Calculated density and Debye temperature for crystals of space group C2/m

Here we give calculated density and Debye temperature for 13 crystals of space group C2/m. All values come from PET-OMAD-S runs in UPET.

```
crystal     density (g/cm³)  elastic Debye temperature (K)
Al2O3                  3.59                          840.0
Sc4InN5                5.30                          725.6
Sc2Si2O7               3.39                          669.5
YAl2InN4               6.03                          657.5
Sc3Ga2InN6             6.04                          602.2
Zr6C5                  6.55                          600.9
Hf4Ti3N7              10.72                          569.8
TaP2                   8.64                          453.1
Ga2InCu3O6             6.36                          424.8
Zr4CuAg                7.54                          265.7
Cd2PdPt               12.99                          244.9
La4AlAgSn2             7.10                          195.1
BaGe2Pb                7.41                          160.2
```

Of all entries, Cd2PdPt has the highest density, at 12.99 g/cm³, and Sc2Si2O7 the lowest, at 3.39 g/cm³. Across the table, density and Debye temperature mostly move in opposite directions, a higher density usually meaning a lower Debye temperature. Despite a density of 10.72 g/cm³, higher than the 7.10 g/cm³ of La4AlAgSn2, Hf4Ti3N7 has a Debye temperature of 569.8 K, which is higher than the 195.1 K of La4AlAgSn2.